Density of states near the Fermi level and substitution energy in point defects in crystals that contain indium, calculated values

Below are 10 point defects in crystals that contain indium. The columns give their density of states near the Fermi level and substitution energy. These values come from PBE calculations in Quantum ESPRESSO.

| crystal | crystal structure | defect | DOS within 0.4 eV of the Fermi level (states/eV per atom) | substitution energy (eV) |
|---|---|---|---|---|
| GaIn2SbAs2 | P3m1 | Hg-doped, cell of 24 atoms | 0.15 | 0.771 |
| AlInBAs3 | P3m1 | Cd-doped, cell of 24 atoms | 0.11 | 0.301 |
| InPd5As | P4/mmm | Sb-doped, cell of 28 atoms | 0.24 | 0.221 |
| InCuSeS | P3m1 | Pb-doped, cell of 36 atoms | 0.19 | 0.170 |
| InN | rock salt | Mn-doped, cell of 32 atoms | 0.10 | 0.055 |
| In4CuAg | I422 | Mg-doped, cell of 24 atoms | 0.38 | 0.032 |
| InCu4Au3Sn4 | P4mm | Pd-doped, cell of 24 atoms | 0.36 | -0.268 |
| InAu | P4/mmm | Pd-doped, cell of 32 atoms | 0.33 | -0.412 |
| Li4In2CdPd | R3m | Au-doped, cell of 32 atoms | 0.34 | -0.769 |
| InCoO3 | P6_3/mmc | Mg-doped, cell of 30 atoms | 0.55 | -3.413 |

Of all crystals here, Hg-doped GaIn2SbAs2 has the highest substitution energy. Its value is 0.771 eV. The lowest substitution energy is that of Mg-doped InCoO3, at -3.413 eV. Crystals with a higher density of states near the Fermi level mostly have a lower substitution energy. This is a tendency, not a strict rule. Compare Hg-doped GaIn2SbAs2 with Mn-doped InN. The density of states near the Fermi level is higher for Hg-doped GaIn2SbAs2, at 0.15 states/eV per atom against 0.10 states/eV per atom. The substitution energy of Hg-doped GaIn2SbAs2, 0.771 eV, is nevertheless higher than that of Mn-doped InN, 0.055 eV. Consider the 3 crystals that contain arsenic. On average their substitution energy is 0.431 eV. The other crystals average -0.658 eV. Each defect is neutral. Its energy assumes that atoms come from or go to the pure elements.